Work function and density of states near the Fermi level in films that contain ruthenium

This table holds work function and density of states near the Fermi level of 6 films that contain ruthenium. Each value is a BLYP result from SIESTA 5.4.2. These calculations used structures already relaxed with PBE.

```
crystal,crystal structure,film,work function (eV),DOS within 0.2 eV of the Fermi level (states/eV per atom)
Zr3Ru2WSi3(010),Amm2,5.9 Å,3.22,0.94
GaRu3(0001),P6_3/mmc,6.5 Å,4.27,1.27
NiRu(101),P4/mmm,10.6 Å,4.49,1.52
Ni2PtRu(100),–,"9 Å, Ru at the surface",4.56,1.70
PtRu2(010),Immm,3.8 Å,4.65,1.82
FeCo2Ni2Ru(001),–,"12 Å, Ru at the surface",4.70,1.28
```

The work function ranges from 3.22 eV for Zr3Ru2WSi3(010) to 4.70 eV for FeCo2Ni2Ru(001). Sorting by density of states near the Fermi level brings out a trend. A higher density of states near the Fermi level generally means a larger work function. Ni2PtRu(100) and FeCo2Ni2Ru(001) go against this. Ni2PtRu(100) has the higher density of states near the Fermi level (1.70 states/eV per atom against 1.28 states/eV per atom), yet its work function is smaller: 4.56 eV against 4.70 eV. Mean work function: 4.58 eV for the 3 crystals that contain nickel, 4.05 eV for the others.